**Calculated mean nearest-neighbour distance and band gap of crystals of space group Pmn2_1**

r2SCAN+rVV10 calculations in the unnamed plane-wave code give the mean nearest-neighbour distance and band gap shown below for 11 crystals of space group Pmn2_1.

```
crystal	mean nearest-neighbour distance (Å)	band gap (eV)
InHO2	1.4295	2.58
CdSO4	1.6049	4.03
V2RuWO10	1.7507	0.00
MgZnO2	1.9622	2.18
RuTeSe	2.5145	0.72
NiSnSb	2.5404	0.00
AgBiPCl	2.5521	0.76
CuSnSb	2.5795	0.00
PtSnSb	2.6611	0.00
AuSnSb	2.7221	0.00
WTe2	2.7441	0.00
```

Where the mean nearest-neighbour distance is larger, the band gap is usually smaller. Compared with V2RuWO10, AgBiPCl has a larger mean nearest-neighbour distance (2.5521 Å, 1.7507 Å) and still a larger band gap (0.76 eV, 0.00 eV). Of all entries, WTe2 has the largest mean nearest-neighbour distance, at 2.7441 Å, and InHO2 the smallest, at 1.4295 Å.